Below you will find 8 crystals that contain gallium, together with their estimated Vickers hardness, density, mean nearest-neighbour distance and bulk modulus. These numbers were calculated using UPET and PET-MAD-S 1.6.

| crystal | structure | estimated Vickers hardness (GPa) | density (g/cm³) | mean nearest-neighbour distance (Å) | bulk modulus (GPa) |
|---|---|---|---|---|---|
| Ga4As3P | Amm2 | 6.4 | 5.008 | 2.412 | 65.9 |
| Al2Ga4SbAs3P2 | Cm | 6.2 | 4.472 | 2.423 | 67.5 |
| Ga2InSbAsP | Pmm2 | 4.9 | 5.239 | 2.481 | 57.8 |
| Ga3InAs4 | P-43m | 5.4 | 5.347 | 2.491 | 60.1 |
| Ga3In4As7 | C2 | 4.7 | 5.459 | 2.521 | 57.7 |
| AlGa2In3Sb4P2 | C2 | 4.2 | 5.109 | 2.581 | 52.5 |
| Al2Ga2Sb3As | R3m | 4.8 | 4.780 | 2.584 | 54.8 |
| GaIn3Sb3As | Pmm2 | 3.6 | 5.593 | 2.714 | 46.7 |

The highest estimated Vickers hardness in this table is that of Ga4As3P, 6.4 GPa, while the lowest is that of GaIn3Sb3As, 3.6 GPa. There is a tendency here: the higher the estimated Vickers hardness, the higher the bulk modulus. It does not hold for every pair. Compare Ga4As3P with Al2Ga4SbAs3P2. Although Ga4As3P has the higher estimated Vickers hardness of the two (6.4 GPa and 6.2 GPa), its bulk modulus of 65.9 GPa is lower than the 67.5 GPa of Al2Ga4SbAs3P2. Among the crystals in the table, 5 contain indium. Their mean estimated Vickers hardness is 4.6 GPa, whereas the mean for the others is 5.8 GPa.